Computed mean nearest-neighbour distance and maximum zone-centre phonon frequency without LO shift for crystals of space group Cmmm

The table below collects the mean nearest-neighbour distance and maximum zone-centre phonon frequency without LO shift for 6 crystals of space group Cmmm, computed with EAM in LAMMPS 22 Jul 2025.

```
crystal   mean nearest-neighbour distance (Å)  max. phonon at Γ, no LO shift (cm⁻¹)
TaW                                     2.790                                 198.5
Ti2TaMo3                                2.773                                 283.8
AgW                                     2.760                                 195.6
Fe4Co5Pd                                2.447                                 318.4
Fe4Co5Ni                                2.445                                 320.7
Fe4Co5Pt                                2.441                                 319.4
```

- Nothing in the table has a mean nearest-neighbour distance above that of TaW, 2.790 Å, or below that of Fe4Co5Pt, 2.441 Å.
- Broadly, crystals with a higher maximum zone-centre phonon frequency without LO shift have a smaller mean nearest-neighbour distance, though not every pair follows this.
- Take TaW and AgW, though. The maximum zone-centre phonon frequency without LO shift of TaW is higher, 198.5 cm⁻¹ to 195.6 cm⁻¹, but its mean nearest-neighbour distance, at 2.790 Å, is larger than the 2.760 Å of AgW.
- For Fe4Co5Ni 2.445 Å, Fe4Co5Pd 2.447 Å, Fe4Co5Pt 2.441 Å, where one element steps down a group, the mean nearest-neighbour distance does not rise or fall consistently from one crystal to the next.